Maximum shift of a host atom and maximum atomic spin moment of point defects in crystals that contain nitrogen

Listed below are 6 point defects in crystals that contain nitrogen together with their maximum shift of a host atom and maximum atomic spin moment. These quantities were computed at the PBEsol level, and Quantum ESPRESSO 7.5 was used for all calculations.

| crystal | crystal structure | defect | max. shift of a host atom (Å) | max. spin moment of an atom (μB) |
|---|---|---|---|---|
| GaN | zinc blende | N interstitial, cell of 33 atoms | 0.6 | 0.20 |
| Al3Ga2InN6 | Cm | Al vacancy (site 3 of 3), cell of 35 atoms | 0.3 | 0.50 |
| Al5BN6 | R3 | B interstitial, cell of 49 atoms | 0.8 | 0.14 |
| Si3Ge3N8 | Pm | Ge vacancy (site 2 of 3), cell of 27 atoms | 0.2 | 0.64 |
| Mg3NF3 | Pm-3m | N interstitial, cell of 29 atoms | 0.7 | 0.21 |
| Ge3Sn3N8 | Pm | Ge vacancy (site 1 of 3), cell of 27 atoms | 0.5 | 0.71 |

On the whole, crystals with a larger maximum atomic spin moment are found to have a smaller maximum shift of a host atom. Contrary to this tendency, the N interstitial in Mg3NF3 has a larger maximum atomic spin moment than the N interstitial in GaN (0.21 μB against 0.20 μB), while its maximum shift of a host atom is larger (0.7 Å against 0.6 Å). Among the crystals considered, the B interstitial in Al5BN6 has the largest maximum shift of a host atom, at 0.8 Å, while the smallest maximum shift of a host atom, 0.2 Å, is obtained for the Ge vacancy in Si3Ge3N8.